The table lists the volume per atom and band gap of 11 crystals that contain hafnium, calculated with PBE+U in the unnamed plane-wave code.

```
crystal           structure  volume per atom (Å³)  band gap (eV)
HfTi3O8               I-42m                10.558          2.894
HfTiO4                P-4m2                10.802          2.803
HfTiO4               I4_1/a                10.935          3.596
HfGeO4                P-4m2                10.936          0.997
Hf3TiO8               I-42m                11.200          3.777
HfGeO4                 Cmmm                11.331          1.500
HfO2               P4_2/nmc                11.399          4.670
ZrHfO4                P-4m2                11.471          4.268
Zr2HfSiO8              Cmm2                11.652          2.566
Ba2HfNbO6            P4/mmm                14.448          0.000
HfPbO3     cubic perovskite                14.460          2.393
```

Between volume per atom and band gap, the values in the table reveal no clear connection.